### A table of crystals of space group P6_3/mmc that contain oxygen and their band gaps

For a first look at crystals of space group P6_3/mmc that contain oxygen, the table shows the band gaps of 9 of them, as calculated with WC in FLEUR MaX-R8.1. A different method, PBE, was used earlier to relax the crystal structures. You do not need a calculation for the mean atomic mass: it comes straight from the formula.

\begin{tabular}{lrr}
\hline
crystal & band gap (eV) & mean atomic mass (u) \\
\hline
AlAuO2 & 0.59 & 64 \\
GaAgO2 & 0.51 & 52 \\
HgBiO2 & 0.00 & 110 \\
InBiO2 & 0.00 & 89 \\
NdO & 0.00 & 80 \\
LuGaO3 & 2.16 & 59 \\
GaBiO3 & 1.36 & 65 \\
GaInO3 & 1.20 & 47 \\
GaAuO2 & 0.00 & 75 \\
\hline
\end{tabular}

The crystals that contain gallium, 5 in all, have a mean band gap of 1.05 eV, while the other crystals have a mean of 0.15 eV. The band gap and the mean atomic mass tend to move in opposite directions: where the band gap is larger, the mean atomic mass is mostly lower. The trend is not followed by GaBiO3 and GaAgO2. The band gap of GaBiO3 is larger (1.36 eV, against 0.51 eV for GaAgO2), while the mean atomic mass of GaBiO3, at 65 u, is higher than the 52 u of GaAgO2.

As a rule, WC gives band gaps that are smaller than measured.